## Computed mean nearest-neighbour distance and density of states near the Fermi level of crystals that contain lead

We calculate the mean nearest-neighbour distance and density of states near the Fermi level of 9 crystals that contain lead with PBE, using GPAW, and collect the results in the table below. The formula fixes the mean atomic mass, so this column is not a calculated result.

| crystal | structure | mean nearest-neighbour distance (Å) | DOS within 0.2 eV of the Fermi level (states/eV per atom) | mean atomic mass (u) |
|---|---|---|---|---|
| Ge3Sn5Pb2 | Cm | 2.70 | 0.1 | 122.58 |
| PbSbO3 | cubic perovskite | 2.28 | 0.1 | 75.39 |
| SiGe2Pb | R3m | 2.52 | 0.2 | 95.14 |
| SiGe3Pb2 | P3m1 | 2.62 | 0.2 | 110.06 |
| Sr2In2SnPb | P3m1 | 3.12 | 0.3 | 121.80 |
| TiTaPb2O6 | P4/mmm | 2.16 | 0.3 | 73.92 |
| TiMoPb2O6 | Fm-3m | 2.16 | 0.4 | 65.42 |
| Sn2Pb | antifluorite | 3.23 | 0.4 | 148.21 |
| CaZrGa2Pb2 | Amm2 | 2.94 | 0.6 | 114.19 |

The table shows a tendency for the mean nearest-neighbour distance to increase with the mean atomic mass. A case that does not fit is the comparison of Ge3Sn5Pb2 (mean atomic mass 122.58 u, mean nearest-neighbour distance 2.70 Å) with Sr2In2SnPb (mean atomic mass 121.80 u, mean nearest-neighbour distance 3.12 Å), where the higher mean atomic mass is accompanied by a smaller mean nearest-neighbour distance.